**Crystals that contain germanium: volume per atom, bulk modulus and Young's modulus**

The table below lists the volume per atom, bulk modulus and Young's modulus of 9 crystals that contain germanium, all calculated with PET-OMat-S in UPET.

```
crystal	volume per atom (Å³)	bulk modulus (GPa)	Young's modulus (GPa)
Sc2GeTe4 (Cmme)	29.451	46.3	70.82
Al2PdGe2 (P-3m1)	18.363	77.0	18.28
Ni3PtGe4 (Pm)	14.519	131.6	126.41
CoPd4PtGe3 (Pm)	14.934	148.0	81.93
Ta2NbGe6 (C222)	16.462	149.1	229.35
PdPtGe (P-62m)	15.765	169.0	105.23
HfCd2GeO6 (R3)	11.841	169.8	207.13
NiPt2Ge (Pmn2_1)	15.229	172.3	92.03
ZnRhIrGe (F-43m)	14.092	191.8	127.02
```

As a rule of thumb, the bulk modulus tends to be lower where the volume per atom is larger. There are exceptions. Not every crystal fits, though. PdPtGe has a larger volume per atom than Ni3PtGe4 (15.765 Å³ against 14.519 Å³), yet a higher bulk modulus (169.0 GPa against 131.6 GPa).